Table 1 gives calculated values of mean nearest-neighbour distance and density for 11 crystals of space group P4/nmm. The calculations used PBEsol and were run in the unnamed code. The mean atomic mass is included for reference. It is obtained from the formula rather than computed.

```
crystal	mean atomic mass (u)	mean nearest-neighbour distance (Å)	density (g/cm³)
CuPbTe2	131.49	2.7077	7.9
Cu2Sb	82.95	2.5680	8.7
TiMnCo4Si2	49.34	2.4249	7.4
TiAu	122.42	2.7023	12.4
WMo	139.90	2.7184	15.0
ErS2	77.13	2.7046	6.9
TiSiN2	25.99	1.8868	4.9
CaCu2Sn2	80.92	2.7115	6.5
LaRuSi	89.36	2.6341	7.1
SmCoBiF	109.32	2.5278	9.7
DyPt2Si2	121.77	2.5534	11.9
```

Of the crystals listed, WMo has the highest density, at 15.0 g/cm³. The lowest density belongs to TiSiN2, at 4.9 g/cm³. Where the density is higher, the mean atomic mass is usually higher as well.

One exception concerns TiMnCo4Si2 and CaCu2Sn2. Of the two, TiMnCo4Si2 has the higher density, at 7.4 g/cm³ compared with 6.5 g/cm³. Its mean atomic mass of 49.34 u is nevertheless lower than the 80.92 u found for CaCu2Sn2. Density equals mean atomic mass divided by volume per atom. For CaCu2Sn2 the volume per atom is 20.531 Å³, compared with 11.119 Å³ for TiMnCo4Si2. This larger volume outweighs the heavier atoms of CaCu2Sn2. CaCu2Sn2 is therefore the less dense crystal.